## Data set of crystals that contain selenium: density, volume per atom and band gap

The density, volume per atom and band gap listed here for 10 crystals that contain selenium are calculated values. We obtained them with r2SCAN in the unnamed plane-wave code. The mean atomic mass is included for reference. It follows from the formula and involves no calculation of the crystal.

```
crystal	structure	density (g/cm³)	volume per atom (Å³)	mean atomic mass (u)	band gap (eV)
Pb4SeS3	R-3m	7.624	27.332	125.5	0.7
LaFeAsSe	P4/nmm	7.091	20.411	87.2	0.0
NiSe2	Pnnm	6.712	17.866	72.2	0.0
GeSe	CsCl type	6.077	20.713	75.8	0.0
KNaTa2Se6	P4/mmm	5.723	26.050	89.8	0.0
LiIn5Se8	F-43m	5.513	26.091	86.6	0.3
Na2Ag2TeSe	P4mm	5.471	23.691	78.0	0.6
CdCu2SnSe2S2	Fmm2	5.280	22.814	72.5	0.2
InCuSeS	Pmm2	5.260	22.842	72.3	0.2
MgZnSe2	P3m1	4.192	24.524	61.9	2.2
```

As a rule, the volume per atom is larger where the band gap is larger. This is a tendency, not a strict law. CdCu2SnSe2S2 and KNaTa2Se6 are an example where the tendency fails: the band gap of CdCu2SnSe2S2 is larger (0.2 eV against 0.0 eV), and still its volume per atom, 22.814 Å³, is smaller than the 26.050 Å³ found for KNaTa2Se6. MgZnSe2 and LiIn5Se8 also go against the tendency. The band gap of MgZnSe2 is 2.2 eV and that of LiIn5Se8 is 0.3 eV, while their volumes per atom are 24.524 Å³ and 26.091 Å³, so the volume per atom of MgZnSe2 is smaller.